### Maximum atomic spin moment and Fermi velocity of selected crystals that contain iron

The maximum atomic spin moment and Fermi velocity of 7 crystals that contain iron were calculated with PW91, using VASP 6.6.1, and are collected in the table. The crystal structures had previously been relaxed with PBEsol. The mean atomic mass column is obtained from the formula, not from the calculations.

```
crystal   structure  max. spin moment of an atom (μB)  mean atomic mass (u)  mean Fermi velocity (×10⁵ m/s)
FeCo        WC type                              0.00                 57.39                            2.49
FeCuSe2        R-3m                              2.45                 69.33                            3.45
Fe3Pt    Cu3Au type                              2.50                 90.65                            3.07
FeCoNi2        Cmmm                              2.58                 58.04                            2.96
FeCo2Si     Heusler                              2.64                 50.45                            2.45
FeNi3    Cu3Au type                              2.80                 57.98                            3.02
Fe2CoRh      P4/mmm                              2.88                 68.38                            2.78
```

The Fermi velocity does not follow the maximum atomic spin moment in any evident way in these data. Fe2CoRh has the largest maximum atomic spin moment in the table (2.88 μB) and FeCo the smallest (0.00 μB).